### Table of effective electron mass, elastic constant C11 and elastic constant C12: crystals that contain zinc

Listed below are 13 crystals that contain zinc with their effective electron mass, elastic constant C11 and elastic constant C12. All values were calculated with PBE, using GPAW 26.7.0.

```
crystal      structure  electron mass (mₑ)  C11 (GPa)  C12 (GPa)
MgZnF4         P-42_1m               0.512     120.99      82.18
Ta2Zn2O7         Fd-3m               0.286     259.33      82.38
ZnSiN2            P3m1               0.213     300.87     114.52
MgZnIn4O8        F-43m               0.206     193.44     104.46
MgZn2SeS2         P3m1               0.164      98.26      40.20
MgZn2CdO4         P3m1               0.151     156.44      84.69
Zn4Te2SeS         P3m1               0.101      84.93      36.82
ZnSe       zinc blende               0.092      80.34      45.71
ZnTe       zinc blende               0.080      64.05      34.03
ZnHgS2            P3m1               0.070      81.94      43.22
Zn2CdTe3          P3m1               0.069      68.24      27.09
ZnBeHgTe3         P3m1               0.064      69.53      27.08
Zn2HgSe2S        I-4m2               0.050      90.83      27.71
```

Crystals with a higher elastic constant C12 mostly have a larger effective electron mass as well. MgZnIn4O8 and MgZnF4 are an exception. The elastic constant C12 of MgZnIn4O8, 104.46 GPa, exceeds that of MgZnF4, 82.18 GPa, yet the effective electron mass of MgZnIn4O8 is smaller: 0.206 mₑ against 0.512 mₑ. Likewise for ZnSe and MgZn2SeS2. The elastic constant C12 of ZnSe is higher (45.71 GPa against 40.20 GPa), but its effective electron mass is smaller (0.092 mₑ against 0.164 mₑ). The elastic constant C12 hardly differs between MgZnF4 and Ta2Zn2O7, 82.18 GPa and 82.38 GPa. Their effective electron mass does: 0.512 mₑ and 0.286 mₑ.